Crystals of space group Pm that contain nitrogen: calculated lattice parameter b, volume per atom and formation energy

Calculated values of lattice parameter b, volume per atom and formation energy are reported here for 14 crystals of space group Pm that contain nitrogen. They were obtained with VASP at the r2SCAN level.

```
crystal      b (Å)  volume per atom (Å³)  formation energy (eV/atom)
La2C2BrN4Cl   4.05                 16.53                     -1.4661
Y2GaInN4      3.63                 15.78                     -0.9904
Zr3SiGe2N8    3.23                 14.37                     -1.0131
TaNb3P2N2     3.17                 13.53                     -1.0593
In3BN4        3.38                 12.99                     -0.0709
YScIn2N4      3.34                 12.88                     -1.0067
HfTiMo2N2     3.00                 12.74                     -0.9812
Zr2HfMoC2N2   3.19                 12.36                     -0.8572
Zr5HfC2N4     3.27                 12.31                     -1.7391
ZrHf2CN2      3.24                 12.01                     -1.7632
TaNbN2        2.91                 11.44                     -1.3819
Ta2AlCN2      2.88                 11.21                     -0.6104
ZrHfTiRuN4    3.21                 10.71                     -1.4116
GaInB2N4      2.76                 10.54                     -0.4960
```

The values of lattice parameter b span the interval between 2.76 Å, for GaInB2N4, and 4.05 Å, for La2C2BrN4Cl. On the whole, the volume per atom tends to be larger where the lattice parameter b is larger. Zr5HfC2N4 and TaNb3P2N2 depart from this trend: Zr5HfC2N4 has the larger lattice parameter b (3.27 Å against 3.17 Å), yet its volume per atom is smaller (12.31 Å³ against 13.53 Å³). TaNb3P2N2 (3.17 Å) and ZrHfTiRuN4 (3.21 Å) differ little in lattice parameter b. Their volumes per atom, 13.53 Å³ and 10.71 Å³, are however clearly distinct.